Results for films with (11-20) faces: minimum direct gap and ionisation energy

For 16 films with (11-20) faces, the minimum direct gap and ionisation energy were calculated with WC using GPAW 26.7.0, and the results are collected in the table below. The crystal structures were relaxed beforehand with PBE.

| crystal | crystal structure | film | minimum direct gap (eV) | ionisation energy (eV) |
|---|---|---|---|---|
| PbSb2O6(11-20) | P-31m | 10.8 Å | 2.18 | 7.0 |
| Cd2SeS(11-20) | R3m | 8.6 Å | 1.42 | 5.9 |
| Cd2HgSeS2(11-20) | P3m1 | 8.6 Å | 1.16 | 5.8 |
| MgZnO2(11-20) | R3m | 9.8 Å | 1.89 | 5.6 |
| Ga3AlN4(11-20) | P3m1 | 4.8 Å | 1.36 | 5.6 |
| AlGaPN(11-20) | R3m | 7.1 Å | 0.93 | 5.4 |
| AlBPN(11-20) | P3m1 | 9.5 Å | 1.59 | 5.1 |
| GaIn2SbP2(11-20) | P3m1 | 6.4 Å | 0.50 | 5.1 |
| AlGaSbP(11-20) | R3m | 8.3 Å | 1.07 | 5.1 |
| Al2InSb2As(11-20) | P3m1 | 6.6 Å | 0.34 | 5.0 |
| GaInAsN(11-20) | R3m | 5.7 Å | 0.64 | 5.0 |
| In2CS(11-20) | R3m | 7.7 Å | 0.63 | 4.9 |
| Pb2TeS(11-20) | R-3m | 8.9 Å | 1.23 | 4.8 |
| GeSn2Te2Se(11-20) | P3m1 | 6.5 Å | 0.93 | 4.7 |
| AlInBiSb(11-20) | R3m | 9.2 Å | 0.73 | 4.6 |
| InBBiAs(11-20) | R3m | 8.3 Å | 0.53 | 4.4 |

In terms of minimum direct gap, the extremes are PbSb2O6(11-20) (2.18 eV) and Al2InSb2As(11-20) (0.34 eV). Crystals with a larger minimum direct gap generally have a higher ionisation energy as well, although the trend is not without exceptions. Compare GeSn2Te2Se(11-20) with GaIn2SbP2(11-20): the former has the larger minimum direct gap, at 0.93 eV against 0.50 eV, but its ionisation energy of 4.7 eV is lower than the 5.1 eV of GaIn2SbP2(11-20). A second departure from the trend is found for AlInBiSb(11-20) and Al2InSb2As(11-20). Although the minimum direct gap of AlInBiSb(11-20) is larger (0.73 eV compared with 0.34 eV), its ionisation energy is lower, at 4.6 eV against 5.0 eV for Al2InSb2As(11-20). The 6 crystals that contain indium have a mean minimum direct gap of 0.56 eV, compared with 1.38 eV for the rest.